### How crystals of two elements compare in Fermi velocity, density of states near the Fermi level and maximum atomic spin moment

None of the numbers below were measured. The Fermi velocity, density of states near the Fermi level and maximum atomic spin moment of these 8 crystals of two elements were calculated with PW91 in ABINIT 10.8.3. Before these calculations, the structures had been relaxed with PBE.

| crystal | structure | mean Fermi velocity (×10⁵ m/s) | DOS within 0.2 eV of the Fermi level (states/eV per atom) | max. spin moment of an atom (μB) |
|---|---|---|---|---|
| CoPt | CsCl type | 2.40 | 1.666 | 1.960 |
| FeNi | CsCl type | 2.74 | 1.554 | 2.804 |
| TiCo | CsCl type | 3.01 | 1.444 | 0.000 |
| TiS | zinc blende | 2.54 | 1.337 | 0.639 |
| TiW | P4/mmm | 3.91 | 1.203 | 0.301 |
| FeNi | R-3m | 3.45 | 0.906 | 2.587 |
| FeCo | CsCl type | 3.62 | 0.671 | 2.837 |
| FeNi | P4/mmm | 4.59 | 0.625 | 2.667 |

FeNi (P4/mmm) has the highest Fermi velocity in the table, at 4.59 ×10⁵ m/s, and CoPt the lowest, at 2.40 ×10⁵ m/s. The density of states near the Fermi level generally moves against the Fermi velocity. Crystals with a higher Fermi velocity mostly show a lower density of states near the Fermi level, even if not all of them do.

The trend does not hold for FeNi (CsCl type) and TiS. With 2.74 ×10⁵ m/s against 2.54 ×10⁵ m/s, FeNi (CsCl type) is the one whose Fermi velocity is higher, but its density of states near the Fermi level is higher (1.554 states/eV per atom against 1.337 states/eV per atom). The 4 crystals that contain iron have a mean Fermi velocity of 3.60 ×10⁵ m/s, compared with 2.96 ×10⁵ m/s for the rest.